### Computed formation energy and volume per atom of crystals of space group P-3m1 that contain phosphorus

For 10 crystals of space group P-3m1 that contain phosphorus, the table gives the formation energy and volume per atom that VASP yields at the PBE level. The column for mean atomic mass follows directly from each formula and involves no calculation of the crystal.

| crystal | formation energy (eV/atom) | mean atomic mass (u) | volume per atom (Å³) |
|---|---|---|---|
| K3Bi2PS6 | -0.62 | 63 | 25.91 |
| Li3Bi2PS6 | -0.60 | 55 | 19.92 |
| Ag3Bi2PS6 | -0.08 | 80 | 20.92 |
| Mg3P2 | -0.66 | 27 | 19.62 |
| BaSrIn4P4 | -0.60 | 81 | 27.89 |
| Na3Bi2PS6 | -0.59 | 59 | 22.63 |
| Nb2BiPS4 | -0.65 | 69 | 20.37 |
| Tb3Tl2Ni2P4 | -0.92 | 102 | 21.77 |
| Ca3Zn2Co2P4 | -0.72 | 45 | 18.41 |
| Al2GaP3 | -0.23 | 36 | 16.61 |

The formation energy ranges from -0.92 eV/atom for Tb3Tl2Ni2P4 to -0.08 eV/atom for Ag3Bi2PS6. We find no clear link between the formation energy and the volume per atom in this set. Going down the group in Li3Bi2PS6 -0.60 eV/atom, Na3Bi2PS6 -0.59 eV/atom, K3Bi2PS6 -0.62 eV/atom, the formation energy does not move in one direction only. Calculations of this kind do not show whether all of these crystals can be made, and some of them exist only on paper.